Results for crystals of three elements: band gap, elastic constant C12, elastic constant C44 and transverse speed of sound

The table below gives the band gap, elastic constant C12, elastic constant C44 and transverse speed of sound of 17 crystals of three elements, all calculated with LDA in CP2K 2026.2.

| crystal | band gap (eV) | C12 (GPa) | C44 (GPa) | transverse speed of sound (km/s) |
|---|---|---|---|---|
| BPO4 (I-4) | 7.7 | -35 | 69.1 | 4.6 |
| Ca3AsI3 (Pm-3m) | 1.1 | 11 | 16.3 | 2.3 |
| Ca3AsCl3 (Pm-3m) | 1.6 | 13 | 21.2 | 3.3 |
| Si4GeSn (I-4m2) | 0.3 | 28 | 66.1 | 3.8 |
| CsBiO3 (cubic perovskite) | 0.0 | 40 | 58.7 | 2.9 |
| Al2BiAs (P3m1) | 0.0 | 41 | 25.0 | 2.4 |
| ZnGeSb2 (I-42d) | 0.0 | 41 | 39.1 | 2.3 |
| Al4SbAs3 (P-43m) | 0.8 | 51 | 50.7 | 3.2 |
| Al2GaP3 (P3m1) | 1.4 | 55 | 45.4 | 4.1 |
| GeSnTe2 (P4/mmm) | 0.0 | 59 | 23.7 | 2.4 |
| TiSiC2 (P-4m2) | 0.2 | 72 | 51.6 | 4.1 |
| GaInS3 (R32) | 0.3 | 84 | 22.1 | 2.5 |
| Sc4CN3 (Pm-3m) | 0.0 | 108 | 145.5 | 5.8 |
| ZnSiN2 (R-3m) | 2.3 | 137 | 65.5 | 4.7 |
| Si3Ge3N8 (R3) | 3.6 | 145 | 115.0 | 5.2 |
| AlInO3 (R3c) | 2.4 | 160 | 99.6 | 4.1 |
| GaBN2 (R3m) | 2.8 | 179 | 138.3 | 5.2 |

The table suggests that the transverse speed of sound tends to be higher in crystals whose elastic constant C44 is higher, at least as a rule. Take ZnGeSb2 and Ca3AsCl3, which do not fit: the elastic constant C44 of ZnGeSb2 is higher (39.1 GPa, against 21.2 GPa for Ca3AsCl3), whilst its transverse speed of sound is lower (2.3 km/s, against 3.3 km/s). Split the table into the 4 crystals that contain nitrogen and the rest, and the mean elastic constant C44 is 116.1 GPa in the first group and 45.3 GPa in the second. Sc4CN3 has the highest elastic constant C44 in the table, at 145.5 GPa, and Ca3AsI3 the lowest, at 16.3 GPa.